Minimum direct gaps of crystals of two elements

We calculate the minimum direct gaps of 10 crystals of two elements with HSE06 in the unnamed code, and the following table reports the results. The geometries rest on r2SCAN, with which we relax each crystal before the calculations reported here. Unlike the other columns, the mean atomic mass requires no calculation, since the formula determines it.

```
crystal    structure  mean atomic mass (u)  minimum direct gap (eV)
CdS              R3m                 72.23                    2.179
Cu2O            Cmcm                 47.70                    2.400
InP      zinc blende                 72.90                    1.350
SiO2          C222_1                 20.03                    7.492
HgS              R3m                116.33                    0.430
InAs     zinc blende                 94.87                    0.344
Cu2O        P4_32_12                 47.70                    1.161
InSb     zinc blende                118.29                    0.246
In2O3           C2/m                 55.53                    2.592
Al2O3           C2/m                 20.39                    6.876
```

On the whole, the mean atomic mass falls as the minimum direct gap rises, although the trend admits exceptions. Compare CdS with Cu2O (P4_32_12). The minimum direct gap of CdS is larger (2.179 eV against 1.161 eV), while its mean atomic mass is higher (72.23 u against 47.70 u). The series InP 1.350 eV, InAs 0.344 eV, InSb 0.246 eV changes only one element, moving down its group, and the minimum direct gap drops at each step.